# Values of effective electron mass and elastic constant C12 across crystals of space group R-3m

What follows are 18 crystals of space group R-3m with their effective electron mass and elastic constant C12. Every value comes from our own PBEsol calculations in VASP 6.6.1.

```json
[
  {"crystal": "Na4HgAs2", "electron mass (mₑ)": 0.2, "C12 (GPa)": 10.2},
  {"crystal": "KLuTe2", "electron mass (mₑ)": 0.4, "C12 (GPa)": 16.0},
  {"crystal": "LiSbTe2", "electron mass (mₑ)": 0.1, "C12 (GPa)": 19.9},
  {"crystal": "Ca2AsCl", "electron mass (mₑ)": 0.4, "C12 (GPa)": 24.7},
  {"crystal": "Mg2PI", "electron mass (mₑ)": 0.3, "C12 (GPa)": 28.5},
  {"crystal": "RbInSe2", "electron mass (mₑ)": 0.1, "C12 (GPa)": 29.9},
  {"crystal": "Ba2NCl", "electron mass (mₑ)": 0.6, "C12 (GPa)": 31.1},
  {"crystal": "ScCuS2", "electron mass (mₑ)": 0.6, "C12 (GPa)": 33.8},
  {"crystal": "Ca2NCl", "electron mass (mₑ)": 0.6, "C12 (GPa)": 38.0},
  {"crystal": "SrCa3O4", "electron mass (mₑ)": 0.5, "C12 (GPa)": 62.3},
  {"crystal": "YCuO2", "electron mass (mₑ)": 0.6, "C12 (GPa)": 68.6},
  {"crystal": "Cu3AgO2", "electron mass (mₑ)": 0.8, "C12 (GPa)": 69.3},
  {"crystal": "ZnCN2", "electron mass (mₑ)": 0.7, "C12 (GPa)": 70.0},
  {"crystal": "BaHgF4", "electron mass (mₑ)": 0.6, "C12 (GPa)": 78.0},
  {"crystal": "Li2TaCo3O8", "electron mass (mₑ)": 1.9, "C12 (GPa)": 112.4},
  {"crystal": "LiCoO2", "electron mass (mₑ)": 1.5, "C12 (GPa)": 113.9},
  {"crystal": "Ga3InCd2O8", "electron mass (mₑ)": 0.2, "C12 (GPa)": 114.0},
  {"crystal": "Cu3AuO2", "electron mass (mₑ)": 0.7, "C12 (GPa)": 115.4}
]
```

The effective electron mass and the elastic constant C12 mostly rise together here, with a few crystals out of step. Take Ba2NCl (effective electron mass 0.6 mₑ, elastic constant C12 31.1 GPa) and Ga3InCd2O8 (effective electron mass 0.2 mₑ, elastic constant C12 114.0 GPa). The first has the larger effective electron mass, but its elastic constant C12 is lower, which goes against the trend. Averaged over the 7 crystals that contain oxygen, the elastic constant C12 is 93.7 GPa, compared with 34.6 GPa for the remaining ones.